The work function and density of states near the Fermi level shown below for 10 films that contain zirconium were calculated with rev-vdW-DF2, with every run done in CP2K. All calculations start from structures previously relaxed with PBEsol.

```
crystal         crystal structure                     film  work function (eV)  DOS within 0.2 eV of the Fermi level (states/eV per atom)
ZrHfSe4(11-20)               R-3m                    9.9 Å                5.08                                                       0.16
Zr4TaC5(110)               I4/mmm                    6.9 Å                4.01                                                       0.16
Zr2HfN3(10-10)              P-3m1                   11.1 Å                4.11                                                       0.39
ZrPtSi2(010)               Pmn2_1                   11.5 Å                3.86                                                       0.47
ZrVC2(001)                      –   8 Å, Zr at the surface                4.61                                                       0.48
ZrHfCN(11-20)                 R3m                    6.5 Å                3.64                                                       0.48
ZrCuSi2(100)               P4/nmm                    3.7 Å                4.85                                                       0.70
ZrTiSi2(100)               Pmn2_1                    3.7 Å                4.22                                                       0.74
ZrHf3Al4(110)                   –  12 Å, Zr at the surface                3.29                                                       0.90
ZrTi3(0001)              P6_3/mmc                    9.4 Å                4.54                                                       1.59
```

The density of states near the Fermi level and the work function appear to vary independently here.